Crystals that contain tantalum: calculated formation energy and shear modulus

The table lists formation energy and shear modulus for 15 crystals that contain tantalum, all calculated at the PET-OMAD-S level with UPET.

```
crystal,formation energy (eV/atom),shear modulus (GPa)
TaNb3N4 (C2),-1.294,190
Hf2TaC3 (Immm),-0.958,172
TiTa2NbC4 (I-4m2),-0.782,159
Ti3TaNb2C6 (P2/m),-0.843,158
ZrTa4WC6 (P3m1),-0.609,158
TaVC2 (P-6m2),-0.492,148
HfTiTaN3 (P-3m1),-1.664,136
HfTaVC2 (R3m),-0.615,131
TiTaNbN3 (P3m1),-1.432,130
TaW14Mo (I-42m),0.090,125
Ta2NbV3C6 (P-6),-0.073,111
ScTaAl2As2 (F222),-0.461,74
Ti2TaAl5 (Pmm2),-0.355,73
TaNb3Bi2P2 (Pmm2),-0.277,63
Ta2Ag (Fmmm),0.152,42
```

Between HfTiTaN3 (-1.664 eV/atom) and Ta2Ag (0.152 eV/atom) lies the whole spread of formation energy in this table. Broadly, where the formation energy is higher, the shear modulus is lower. Compare ZrTa4WC6 with TiTaNbN3. The formation energy of ZrTa4WC6 is -0.609 eV/atom, that of TiTaNbN3 -1.432 eV/atom, and yet the shear modulus of ZrTa4WC6 (158 GPa) is higher than that of TiTaNbN3 (130 GPa). The 3 crystals that contain nitrogen have a mean formation energy of -1.463 eV/atom. The others average -0.435 eV/atom.